Computed band gap and formation energy for crystals that contain phosphorus

For 7 crystals that contain phosphorus, the band gap and formation energy were calculated with r2SCAN using VASP 6.6.1, and the results are collected below. The mean atomic mass is taken from the formulas. It is not an output of the calculations.

```
crystal          structure  band gap (eV)  mean atomic mass (u)  formation energy (eV/atom)
WP             zinc blende            0.0                 107.4                      0.5628
Al4Tl4Sb3AsP4         P3m1            0.0                  93.1                     -0.0759
In5Sb2P3              Imm2            0.0                  91.1                     -0.2843
Ga6Sb3As2P              Cm            0.0                  80.4                     -0.3009
AlIn6As2P5            I4mm            0.0                  72.9                     -0.1248
Pb2P2O7              Fd-3m            0.0                  53.5                     -1.2009
GaB2P3                Imm2            0.7                  30.7                     -0.3457
```

Crystals with a higher formation energy tend to have a higher mean atomic mass as well. Exceptions exist. One is AlIn6As2P5, whose formation energy of -0.1248 eV/atom is higher than the -0.2843 eV/atom of In5Sb2P3, while its mean atomic mass of 72.9 u is lower than the 91.1 u of In5Sb2P3.